# Band gap on the k-point mesh and maximum atomic spin moment of crystals that contain oxygen

This table covers 6 crystals that contain oxygen. Its columns give the band gap on the k-point mesh and maximum atomic spin moment. The numbers come from PBE+U calculations run in VASP. Gaps under 0.1 eV are given as zero.

```
crystal	structure	gap on the k-point mesh (eV)	max. spin moment of an atom (μB)
K2V6O13	C2/m	0.8	1.22
Mn3P4O6F6	I-43m	1.8	4.66
Mn2Tl2O5	Cmc2_1	0.0	4.62
CaNiC2O6	R-3	3.9	1.81
MgCo2O3	Immm	0.2	2.64
Ba2ScVO6	Fm-3m	1.5	0.00
```

We looked for a connection between the band gap on the k-point mesh and the maximum atomic spin moment. In this table, none is clearly visible. The band gap on the k-point mesh is largest for CaNiC2O6. Its value is 3.9 eV. The band gap on the k-point mesh is smallest for Mn2Tl2O5. Its value is 0.0 eV.